We calculated volumes per atom for 11 crystals that contain phosphorus with r2SCAN+rVV10, using VASP 6.6.1, and put the results in the table below. Just to be clear, the mean atomic mass comes from the formula, not from the calculations.

```
crystal,volume per atom (Å³),mean atomic mass (u)
Ga2SbP3 (P-6m2),18.4,59.0
GaP (zinc blende),20.1,50.3
PH4Br (F-43m),10.4,19.2
BP (zinc blende),11.6,20.9
SiAsP3 (cubic perovskite),20.2,39.2
Al2SbP3 (P-3m1),17.9,44.8
NbP (Cmcm),15.3,61.9
InP (rock salt),20.5,72.9
InP (zinc blende),25.5,72.9
BePb2P2 (R-3m),23.3,97.1
AlGa2P3 (Cmmm),19.1,43.2
```

In most cases, a crystal with a higher mean atomic mass also has a larger volume per atom. It doesn't hold for NbP compared with SiAsP3. Its mean atomic mass is higher (61.9 u against 39.2 u), yet its volume per atom, at 15.3 Å³, is smaller than that of SiAsP3, at 20.2 Å³.